Listed below are 12 crystals of two elements with their formation energy, longitudinal speed of sound and entropy at 298 K, as computed with PET-OMAD-S in UPET.

| crystal | formation energy (eV/atom) | longitudinal speed of sound (km/s) | entropy at 298 K (J/(K·mol of atoms)) |
|---|---|---|---|
| CuRu (WC type) | 0.32 | 5.460 | 33 |
| Rh3Ir (Cu3Au type) | -0.01 | 6.051 | 31 |
| PtRh (P4/mmm) | -0.03 | 5.079 | 34 |
| MgH2 (rutile) | -0.21 | 8.041 | 11 |
| LiTl (CsCl type) | -0.27 | 2.465 | 41 |
| SnSe (rock salt) | -0.45 | 3.731 | 48 |
| SrB6 (Pm-3m) | -0.45 | 9.077 | 11 |
| CdS (zinc blende) | -0.63 | 4.116 | 36 |
| MoP (WC type) | -0.76 | 7.002 | 21 |
| ScIr (CsCl type) | -1.01 | 4.531 | 32 |
| MgS (P6_3mc) | -1.42 | 6.121 | 27 |
| YS (rock salt) | -2.16 | 5.518 | 29 |

The entropy at 298 K does not vary in any consistent way with the formation energy among these crystals. Of the crystals listed, CuRu has the highest formation energy (0.32 eV/atom) and YS the lowest (-2.16 eV/atom).